Computed minimum direct gaps for a set of crystals of space group I-42d

We calculated the minimum direct gaps of 6 crystals of space group I-42d at the HLE17 level with VASP 6.6.1. The values are listed in the table below. Prior to these calculations, the geometries were optimised with HSE06. The mean atomic mass requires no calculation, being determined by the composition of each crystal.

```
crystal  mean atomic mass (u)  minimum direct gap (eV)
SiO2                       20                     7.14
GeO2                       35                     4.76
SnO2                       50                     3.19
GeS2                       46                     3.14
MgSiAs2                    51                     1.89
CdGeP2                     62                     1.11
```

On the whole, the mean atomic mass tends to be lower where the minimum direct gap is larger. SnO2 and GeS2 provide a counterexample. The minimum direct gap of SnO2 is larger (3.19 eV against 3.14 eV), but the mean atomic mass of SnO2 is higher (50 u against 46 u). SiO2 shows the largest minimum direct gap of all entries, 7.14 eV. At the other end of the range lies CdGeP2, with 1.11 eV.